We start from 9 crystals of space group Pm that contain lead. For each of them the table gives the density and lattice parameter b, calculated at the PBE level with the unnamed plane-wave code.

```
crystal       density (g/cm³)   b (Å)
GeSnPb2Cl8                4.1  4.2905
Hg5PbS6                   6.9  4.2854
Mn2Rh2Pb3Sb              10.2  4.2749
Si2Ge4SnPb                5.3  4.2015
Si3Sn2Pb3                 6.2  3.9778
Si6GeSn2PbC6              4.9  3.2402
FeMoPbP                   9.7  3.2036
Si4GePbN8                 4.9  3.0469
Si5PbN8                   4.7  3.0172
```

For these crystals, the density and the lattice parameter b appear to vary independently of each other. Of the crystals in the table, Mn2Rh2Pb3Sb has the highest density, 10.2 g/cm³, and GeSnPb2Cl8 has the lowest, 4.1 g/cm³.